Calculations with PBE, run in Quantum ESPRESSO, provide the density of states near the Fermi level and defect formation energy of the 10 point defects in crystals that contain mercury listed below.

| crystal | crystal structure | defect | DOS within 0.4 eV of the Fermi level (states/eV per atom) | defect formation energy (eV) |
|---|---|---|---|---|
| Ti3Hg | Pm-3n | Hg-on-Ti antisite, cell of 32 atoms | 1.2 | 1.7 |
| BaHg | CsCl type | Ba vacancy, cell of 31 atoms | 0.8 | 0.6 |
| MnHg | CsCl type | Mn vacancy, cell of 31 atoms | 0.6 | 0.2 |
| LiHg3 | P6_3/mmc | Hg vacancy, cell of 23 atoms | 0.3 | 0.1 |
| Cr2HgS4 | spinel | Cr vacancy, cell of 27 atoms | 0.3 | 3.8 |
| Hg2PBr | R3m | Hg vacancy (3-fold site), cell of 27 atoms | 0.2 | 1.4 |
| Hg4Pt | Im-3m | Hg vacancy, cell of 24 atoms | 0.3 | 0.8 |
| Zr4CuHg | P4/mmm | Cu vacancy, cell of 23 atoms | 0.9 | 1.1 |
| Hg | P6/mmm | O interstitial, cell of 28 atoms | 0.2 | 0.4 |
| MgHg2 | I4/mmm | H interstitial, cell of 28 atoms | 0.3 | 0.8 |

Knowing the defect formation energy of a crystal in the table gives little indication of its density of states near the Fermi level. The energies listed refer to neutral defects and to exchange of atoms with the pure elements.